The table below lists the surface energy and mean nearest-neighbour distance of 11 films that contain selenium, all calculated with Stillinger-Weber in LAMMPS.

\begin{tabular}{lrrrr}
\hline
crystal & crystal structure & film & surface energy (J/m²) & mean nearest-neighbour distance (Å) \\
\hline
Cd3TeSeS(010) & Imm2 & 8.8 Å & 0.7 & 2.6094 \\
HgSe(110) & zinc blende & 10.9 Å & 0.5 & 2.6342 \\
Cd5Se2S3(11-20) & R3m & 8.4 Å & 0.9 & 2.5437 \\
Cd3Hg2Se2S3(11-20) & R3m & 8.6 Å & 0.7 & 2.5482 \\
ZnCd3Te2Se2(010) & Cm & 11.1 Å & 0.7 & 2.5996 \\
ZnCdSeS(11-20) & R3m & 8.2 Å & 0.9 & 2.4375 \\
Cd2SeS(010) & Pmc2\_1 & 21.9 Å & 0.7 & 2.5522 \\
ZnHg2SeS2(11-20) & P3m1 & 8.3 Å & 0.7 & 2.4676 \\
ZnSe(11-20) & wurtzite & 8.1 Å & 0.9 & 2.4549 \\
Hg3SeS2(010) & Cm & 19.0 Å & 0.6 & 2.5516 \\
Zn3Te2Se(11-20) & P3m1 & 8.5 Å & 0.8 & 2.5486 \\
\hline
\end{tabular}

The largest mean nearest-neighbour distance belongs to HgSe(110) (2.6342 Å), the smallest to ZnCdSeS(11-20) (2.4375 Å). Surface energy and mean nearest-neighbour distance tend to move in opposite directions here. The crystals with a higher surface energy mostly show a smaller mean nearest-neighbour distance. This does not hold for Cd3TeSeS(010) and Hg3SeS2(010), though: the surface energy of Cd3TeSeS(010) is higher (0.7 J/m² compared with 0.6 J/m²), yet its mean nearest-neighbour distance is larger than that of Hg3SeS2(010) (2.6094 Å compared with 2.5516 Å).